This section reports the band gaps of 10 crystals that contain indium. The values were calculated with VASP 6.6.1, using LAK. All structures were relaxed beforehand with r2SCAN, and these geometries were kept for the present calculations. Unlike the other columns, the mean atomic mass is obtained directly from the composition.

| crystal | mean atomic mass (u) | band gap (eV) |
|---|---|---|
| In5SbP2N2 (R3m) | 78.58 | 0.00 |
| AlGaIn2Te3Se (Immm) | 98.51 | 0.00 |
| Al4In2BiAs4P (P3m1) | 73.10 | 0.00 |
| GaInAs2 (P4/mmm) | 83.60 | 0.00 |
| In6Sb2As2PN (Cm) | 93.94 | 0.00 |
| Ga5InSbAs5 (P3m1) | 79.98 | 0.37 |
| Sc3Al2InN6 (Cm) | 32.31 | 1.86 |
| YScIn2N4 (I-4m2) | 52.44 | 1.88 |
| ScAl2InS6 (Cm) | 40.61 | 2.07 |
| Al3In2AsP4 (R3m) | 50.94 | 2.08 |

A mean band gap of 1.94 eV is obtained for the 3 crystals that contain scandium, compared with 0.35 eV for the others. An inverse relation between mean atomic mass and band gap is observed: a higher mean atomic mass mostly goes with a smaller band gap. A counterexample is Ga5InSbAs5, whose mean atomic mass (79.98 u) is higher than that of Al4In2BiAs4P (73.10 u) but whose band gap (0.37 eV) is larger than the value for Al4In2BiAs4P (0.00 eV).